Crystals of the CdI2 type, computed density and lattice parameter c

This table covers 7 crystals of the CdI2 type. The columns give density and lattice parameter c, calculated with PET-OMat-S in UPET.

<table>
<tr><th>crystal</th><th>density (g/cm³)</th><th>c (Å)</th></tr>
<tr><td>Al2Cd</td><td>4.91</td><td>7.515</td></tr>
<tr><td>MgAl2</td><td>2.37</td><td>7.116</td></tr>
<tr><td>In2Ni</td><td>8.14</td><td>6.654</td></tr>
<tr><td>Co2Pd</td><td>9.89</td><td>6.298</td></tr>
<tr><td>Nb2B</td><td>7.33</td><td>5.043</td></tr>
<tr><td>Nb2C</td><td>7.65</td><td>5.016</td></tr>
<tr><td>AgW2</td><td>16.00</td><td>2.655</td></tr>
</table>

The density is highest for AgW2 (16.00 g/cm³) and lowest for MgAl2 (2.37 g/cm³). Where the density is higher, the lattice parameter c is mostly smaller. In2Ni and Nb2B break the trend. The density is higher for In2Ni (8.14 g/cm³) than for Nb2B (7.33 g/cm³). The lattice parameter c is larger for In2Ni (6.654 Å) than for Nb2B (5.043 Å).